**Formation energy, band gap and mean nearest-neighbour distance of crystals of space group Fm-3m that contain bromine**

The table lists formation energy, band gap and mean nearest-neighbour distance for 12 crystals of space group Fm-3m that contain bromine, all calculated with r2SCAN in VASP. Whether every crystal here can actually be made is not shown by these calculations. Some are known only on paper.

| crystal | formation energy (eV/atom) | band gap (eV) | mean nearest-neighbour distance (Å) |
|---|---|---|---|
| Cs2NaLaBr6 | -2.24 | 4.59 | 3.1253 |
| K3LaBr6 | -2.12 | 4.48 | 3.1922 |
| Cs3InBr6 | -1.74 | 3.39 | 3.0676 |
| K2SnBr6 | -1.47 | 1.61 | 2.8703 |
| Tl2SnBr6 | -1.02 | 1.53 | 2.8622 |
| TiSnBr6 | -1.14 | 1.50 | 2.5649 |
| CsRbCd2Br6 | -1.56 | 1.43 | 2.9927 |
| Ag2SnBr6 | -0.48 | 1.13 | 2.8165 |
| K2GeBr6 | -1.34 | 0.93 | 2.7542 |
| K2CuPbBr6 | -1.30 | 0.00 | 2.8615 |
| Mg2FeBr6 | -0.75 | 0.00 | 2.7139 |
| Cs2SBrF6 | -1.98 | 0.00 | 2.2191 |

With 3.1922 Å, K3LaBr6 has the largest mean nearest-neighbour distance in the table, while Cs2SBrF6 has the smallest, 2.2191 Å. The mean nearest-neighbour distance and the band gap tend to rise together: a crystal whose mean nearest-neighbour distance is larger usually has a larger band gap. Compare K2CuPbBr6 with TiSnBr6: K2CuPbBr6 has the larger mean nearest-neighbour distance, 2.8615 Å against 2.5649 Å, and still its band gap (0.00 eV) is smaller than that of TiSnBr6 (1.50 eV).